Computed mean nearest-neighbour distance and surface energy of some films with (100) faces

Using UPET 0.3.1, the mean nearest-neighbour distance and surface energy of 10 films with (100) faces were calculated with PET-OMat-S. The results are set out in the table below.

| crystal | crystal structure | film | mean nearest-neighbour distance (Å) | surface energy (J/m²) |
|---|---|---|---|---|
| SnSb(100) | I-4m2 | 6.1 Å | 3.13 | 0.2 |
| CuAg2Sn(100) | Pmn2_1 | 9.5 Å | 2.81 | 0.6 |
| Cu2Sb(100) | P4/nmm | 6.1 Å | 2.55 | 0.9 |
| Mn2Al5(100) | P4/mbm | 4.4 Å | 2.52 | 1.6 |
| Al4CuRu(100) | I422 | 8.9 Å | 2.52 | 1.6 |
| Pt2SiGe(100) | Pmma | 4.9 Å | 2.46 | 0.5 |
| Fe3Co(100) | Pmma | 7.9 Å | 2.43 | 2.5 |
| FeCoNi(100) | Imm2 | 6.2 Å | 2.40 | 2.4 |
| Ta2NbC3(100) | C2/m | 13.3 Å | 2.18 | 1.2 |
| TaNbN2(100) | Imm2 | 4.4 Å | 2.11 | 2.7 |

No crystal in the table exceeds TaNbN2(100) in surface energy, which reaches 2.7 J/m² there, and none falls below SnSb(100), at 0.2 J/m². Crystals with a higher surface energy mostly have a smaller mean nearest-neighbour distance. An exception is Cu2Sb(100): its surface energy is higher than that of Pt2SiGe(100) (0.9 J/m² against 0.5 J/m²), yet its mean nearest-neighbour distance is larger (2.55 Å against 2.46 Å).